## Surface energy and ionisation energy for films with (010) faces

VASP calculations with PBE give the surface energy and ionisation energy listed here for 12 films with (010) faces.

```
crystal,crystal structure,film,surface energy (J/m²),ionisation energy (eV)
YScN2(010),C2/m,5.0 Å,2.5,3.118
Si2GeN4(010),P2_1/m,7.5 Å,2.4,5.839
Mg3CdO4(010),C2/m,4.6 Å,1.8,4.245
TaAlN2O(010),Cc,12.2 Å,1.5,5.085
Ga2InN3(010),Cm,5.0 Å,1.5,5.093
TaAlO4(010),Pbcn,17.1 Å,1.2,6.954
ScAlGaN3(010),Imm2,6.6 Å,0.9,4.490
Na2PtO2(010),Immm,4.6 Å,0.6,2.561
ZrTiPb2O6(010),Amm2,16.1 Å,0.6,5.301
BiSbTe2Se(010),Cm,8.5 Å,0.2,5.056
ZnHg2Te3(010),Imm2,20.6 Å,0.1,4.975
KScBr4(010),Cmmm,5.3 Å,0.0,6.552
```

The ionisation energy does not follow the surface energy in any clear way here. Split by whether they contain nitrogen, the crystals give mean surface energy values of 1.8 J/m² (5 crystals) and 0.6 J/m² (the rest). The surface energy is highest for YScN2(010), at 2.5 J/m², and lowest for KScBr4(010), at 0.0 J/m².